We calculated the effective electron mass and mean nearest-neighbour distance of 6 crystals that contain carbon with PBE, using CP2K. The results are shown in the table below. The mean atomic mass is not a result of the calculations. It follows directly from the chemical formula.

```
crystal            electron mass (mₑ)  mean atomic mass (u)  mean nearest-neighbour distance (Å)
CO2 (P6_222)                     1.28                 14.67                               1.4008
CaCN2 (R-3m)                     0.62                 20.03                               1.5509
SiC (zinc blende)                0.28                 20.05                               1.8944
TiSi3C4 (P3m1)                   0.44                 22.52                               1.9128
K2CO3 (C2/c)                     0.60                 23.03                               1.7951
Cs2PtC2 (P-3m1)                  0.35                 96.98                               2.2637
```

Among these crystals, the mean nearest-neighbour distance is largest for Cs2PtC2, where it reaches 2.2637 Å. It is smallest for CO2, at 1.4008 Å. In this table, a larger effective electron mass mostly comes with a smaller mean nearest-neighbour distance. We should read this as a tendency, since not every pair of crystals follows it. We can see an exception when we compare TiSi3C4 with SiC. TiSi3C4 has the larger effective electron mass (0.44 mₑ against 0.28 mₑ), and yet its mean nearest-neighbour distance of 1.9128 Å is larger than the 1.8944 Å of SiC.